# Calculated density and volume per atom of crystals that contain lanthanum

The table reports density and volume per atom for 10 crystals that contain lanthanum. These values were not measured but calculated, with r2SCAN+SOC in the unnamed code. No calculation is required for the mean atomic mass, which is determined by the formula.

| crystal | structure | density (g/cm³) | volume per atom (Å³) | mean atomic mass (u) |
|---|---|---|---|---|
| La2BiTe | I4_1/amd | 7.2 | 35.5 | 154 |
| LaAuGe | P6_3mc | 9.5 | 23.8 | 136 |
| La3In | Cu3Au type | 6.8 | 32.7 | 133 |
| LaIn | CsCl type | 6.8 | 31.0 | 127 |
| LaRh2 | cubic Laves | 10.2 | 18.7 | 115 |
| LaRu2 | P6/mmm | 8.3 | 22.8 | 114 |
| LaZn | CsCl type | 6.4 | 26.5 | 102 |
| LaAlGe | I4_1md | 5.6 | 23.6 | 80 |
| LaAl2 | cubic Laves | 4.8 | 22.4 | 64 |
| LaMg2Zn2 | I4/mmm | 4.6 | 23.0 | 64 |

Values of the density range from 4.6 g/cm³ for LaMg2Zn2 to 10.2 g/cm³ for LaRh2. Crystals with a higher mean atomic mass tend to have a higher density as well. The tendency does not hold for La2BiTe and LaRh2. With a mean atomic mass of 154 u, La2BiTe exceeds LaRh2 (115 u), but its density, 7.2 g/cm³, is lower than that of LaRh2, 10.2 g/cm³. That La2BiTe is less dense than LaRh2 despite its heavier atoms follows from the volume per atom: 35.5 Å³ for La2BiTe, compared with 18.7 Å³ for LaRh2. In the comparison of La3In with LaRu2, a similar deviation is observed. The higher mean atomic mass is found for La3In, with 133 u against 114 u, while the density of La3In, 6.8 g/cm³, is lower than the 8.3 g/cm³ calculated for LaRu2. The lower density of La3In compared with LaRu2 is due to its larger volume per atom, 32.7 Å³ against 22.8 Å³. This outweighs the heavier atoms of La3In.